Mean nearest-neighbour distance and formation energy of crystals that contain antimony

The values in this table were calculated, not taken from elsewhere: mean nearest-neighbour distance and formation energy for 18 crystals that contain antimony, from PBEsol+D3(BJ) runs in SIESTA 5.4.2. The mean atomic mass did not need a calculation and simply followed from the chemical formula.

```
crystal        structure  mean atomic mass (u)  mean nearest-neighbour distance (Å)  formation energy (eV/atom)
Li3SbO4            P-43m                  25.8                                2.019                      -1.362
SbO2                C2/c                  51.3                                2.034                      -1.309
Ba2AgSbO6           I4/m                  60.0                                2.154                      -1.953
Ga4SbAs2P           Amm2                  72.7                                2.424                      -0.204
Ga4Sb2AsP             Pm                  78.5                                2.447                      -0.167
Al5SbAs4             R3m                  55.6                                2.469                      -0.296
AlGa6Sb2As5           Cm                  76.0                                2.471                      -0.215
Ga7Sb4P3            Imm2                  76.3                                2.489                      -0.130
Al4InSb2As3           Cm                  69.1                                2.506                      -0.188
In4Sb2AsP             Pm                 101.1                                2.630                      -0.054
GaSb         zinc blende                  95.7                                2.635                      -0.075
In4BiSbP2           Pmm2                 106.5                                2.644                       0.025
AlSb         zinc blende                  74.4                                2.653                      -0.044
Ga2InSb3            Imm2                 103.3                                2.659                      -0.043
GaInSb2             P3m1                 107.0                                2.683                      -0.007
AlIn2Sb3            P3m1                 103.7                                2.724                      -0.003
AlIn2Sb3           I-4m2                 103.7                                2.732                      -0.003
In6Sb5As            P3m1                 114.4                                2.759                      -0.016
```

Crystals with a higher formation energy mostly had a higher mean atomic mass as well. AlSb and Ga4Sb2AsP did not fit this. The formation energy of AlSb was higher (-0.044 eV/atom against -0.167 eV/atom), but its mean atomic mass was lower, 74.4 u against 78.5 u. AlIn2Sb3 (P3m1) and In6Sb5As broke the trend as well: AlIn2Sb3 (P3m1) had the higher formation energy (-0.003 eV/atom against -0.016 eV/atom), yet its mean atomic mass was lower than that of In6Sb5As (103.7 u against 114.4 u). The 3 crystals that contain oxygen had a mean formation energy of -1.541 eV/atom, against -0.095 eV/atom for the rest.